## Elastic constant C13, minimum optical phonon frequency and volume per atom of crystals of space group P3m1

We ran LDA calculations in CP2K for 8 crystals of space group P3m1. The table shows the resulting elastic constant C13, minimum optical phonon frequency and volume per atom. Unlike the other columns, the mean atomic mass follows directly from the formula.

```json
[
  {"crystal": "HgCdTe2", "mean atomic mass (u)": 142.05, "C13 (GPa)": 30.7, "min. optical phonon at Γ (cm⁻¹)": 22, "volume per atom (Å³)": 33.8},
  {"crystal": "Ga3InTe4", "mean atomic mass (u)": 104.30, "C13 (GPa)": 10.7, "min. optical phonon at Γ (cm⁻¹)": 17, "volume per atom (Å³)": 30.5},
  {"crystal": "AlIn2Sb2As", "mean atomic mass (u)": 95.84, "C13 (GPa)": 29.9, "min. optical phonon at Γ (cm⁻¹)": 36, "volume per atom (Å³)": 29.8},
  {"crystal": "GaIn3Se4", "mean atomic mass (u)": 91.26, "C13 (GPa)": 12.3, "min. optical phonon at Γ (cm⁻¹)": 15, "volume per atom (Å³)": 27.2},
  {"crystal": "In6As5P", "mean atomic mass (u)": 91.21, "C13 (GPa)": 36.1, "min. optical phonon at Γ (cm⁻¹)": 28, "volume per atom (Å³)": 27.2},
  {"crystal": "LaYS3", "mean atomic mass (u)": 64.80, "C13 (GPa)": 61.2, "min. optical phonon at Γ (cm⁻¹)": 87, "volume per atom (Å³)": 23.5},
  {"crystal": "TiSnSeS3", "mean atomic mass (u)": 56.95, "C13 (GPa)": 16.9, "min. optical phonon at Γ (cm⁻¹)": 32, "volume per atom (Å³)": 20.3},
  {"crystal": "Ca2AsCl", "mean atomic mass (u)": 47.63, "C13 (GPa)": 26.0, "min. optical phonon at Γ (cm⁻¹)": 99, "volume per atom (Å³)": 28.2}
]
```

- Across the table, the minimum optical phonon frequency ranges from 15 cm⁻¹ for GaIn3Se4 to 99 cm⁻¹ for Ca2AsCl.
- Crystals with a higher minimum optical phonon frequency mostly have a lower mean atomic mass.
- Compare HgCdTe2 and GaIn3Se4. HgCdTe2 has a higher minimum optical phonon frequency (22 cm⁻¹, against 15 cm⁻¹ for GaIn3Se4), but a higher mean atomic mass (142.05 u, against 91.26 u).
- This also happens for AlIn2Sb2As and In6As5P. AlIn2Sb2As has the higher minimum optical phonon frequency, 36 cm⁻¹ compared with 28 cm⁻¹. Still, the mean atomic mass of AlIn2Sb2As is higher, 95.84 u compared with 91.21 u.
- The 4 crystals that contain indium have a mean minimum optical phonon frequency of 24 cm⁻¹. For the others, the mean is 60 cm⁻¹.

With LDA, volumes tend to be slightly too small. The densities are then slightly too high.